### Crystals of space group I-42m: Young's modulus, lattice parameter c and effective hole mass

The table below lists the Young's modulus, lattice parameter c and effective hole mass of 10 crystals of space group I-42m, all calculated with r2SCAN in VASP.

```
crystal     Young's modulus (GPa)  c (Å)  hole mass (mₑ)
Ca2InAgSe4                   17.7  12.37            3.65
Cu2HgBr4                     17.5  12.10            0.55
In4AsP3                      85.2  11.91            0.13
Mg2InAgSe4                   42.4  11.76            0.44
In2CdSnP4                    85.5  11.70            0.17
Mg2AlCuSe4                   59.7  11.48            0.97
Mg2ScCuS4                    51.5  11.32            2.05
Al4AsP3                     126.8  11.04            0.34
Ga4AsP3                     136.3  11.00            0.20
Cu2HgSiS4                    81.9  10.27            0.46
```

Ga4AsP3 has the highest Young's modulus here, 136.3 GPa, while Cu2HgBr4 has the lowest Young's modulus, 17.5 GPa. As a rule of thumb for this table, the Young's modulus is lower in crystals whose effective hole mass is larger.

Mg2AlCuSe4 and Mg2InAgSe4 go against this. Although Mg2AlCuSe4 has the larger effective hole mass of the two, 0.97 mₑ against 0.44 mₑ, its Young's modulus is higher, 59.7 GPa against 42.4 GPa. Mg2ScCuS4 and Cu2HgBr4 are another exception: Mg2ScCuS4 has the larger effective hole mass (2.05 mₑ against 0.55 mₑ), yet its Young's modulus is higher, at 51.5 GPa compared with 17.5 GPa. The mean Young's modulus is 116.1 GPa for the 3 crystals that contain arsenic and 50.9 GPa for those that do not.